Runs with LDA in VASP give the band gaps of 9 crystals of space group R-3m that contain oxygen shown below. The geometries are those relaxed beforehand with r2SCAN. The formula alone fixes the mean atomic mass, so no calculation enters that column.

```
crystal     mean atomic mass (u)  band gap (eV)
BaMgC2O6                      28           3.93
Y4Hf3SnO14                    56           3.49
Y4Ti3SnO14                    38           2.92
CaZnO2                        34           2.21
AlAgO2                        42           1.47
GaCuO2                        41           1.03
Sn4C3O                        66           0.00
MgPd4O8                       44           0.00
Hf4C3O                        96           0.00
```

Sorting by band gap roughly reverses the order by mean atomic mass: the larger the band gap, the lower the mean atomic mass, on the whole. Not every pair follows the rule. The band gap of Y4Hf3SnO14 is larger than that of GaCuO2, 3.49 eV against 1.03 eV, yet its mean atomic mass, 56 u, is higher than that of GaCuO2, 41 u.

Calculations with LDA usually give band gaps smaller than experiment.